**Calculated maximum zone-centre phonon frequency without LO shift and Young's modulus of crystals of space group Pmma**

For 11 crystals of space group Pmma, we calculated the maximum zone-centre phonon frequency without LO shift and Young's modulus with PET-OMat-S, using UPET, and the results are collected in the table below. The mean atomic mass listed here is fixed by the formula and is therefore not an outcome of the calculations.

```
crystal   max. phonon at Γ, no LO shift (cm⁻¹)  Young's modulus (GPa)  mean atomic mass (u)
Ni3AuSn4                                237.10                   88.0                 106.0
InNi2Sb                                 254.33                  100.8                  88.5
ZrTaCu2                                 260.36                  104.6                  99.8
Pd2SiGe                                 286.01                  108.9                  78.4
FeNi2Au                                 249.47                  149.0                  92.6
HfIrSi2                                 399.60                  162.2                 106.7
MnFe2Ni3                                288.22                  174.3                  57.1
MnCo2Ni                                 277.94                  209.5                  57.9
FeCoNi2                                 277.79                  238.6                  58.0
TiNbCo4                                 357.92                  266.3                  62.8
VWN2                                    632.17                  562.2                  65.7
```

Of all the entries, VWN2 reaches the highest maximum zone-centre phonon frequency without LO shift, 632.17 cm⁻¹, whereas Ni3AuSn4 shows the lowest, 237.10 cm⁻¹. There is a broad tendency for the maximum zone-centre phonon frequency without LO shift to be higher in crystals whose Young's modulus is higher. Compare FeCoNi2 with HfIrSi2. The Young's modulus is higher for FeCoNi2 (238.6 GPa against 162.2 GPa), but the maximum zone-centre phonon frequency without LO shift of FeCoNi2 is lower (277.79 cm⁻¹ against 399.60 cm⁻¹). FeNi2Au and ZrTaCu2 likewise do not follow the pattern: with a Young's modulus of 149.0 GPa, FeNi2Au lies above ZrTaCu2 at 104.6 GPa, but the maximum zone-centre phonon frequency without LO shift of FeNi2Au, 249.47 cm⁻¹, is lower than the 260.36 cm⁻¹ found for ZrTaCu2. Averaged over the 6 crystals that contain nickel, the maximum zone-centre phonon frequency without LO shift is 264.14 cm⁻¹, compared with 387.21 cm⁻¹ for the remaining ones.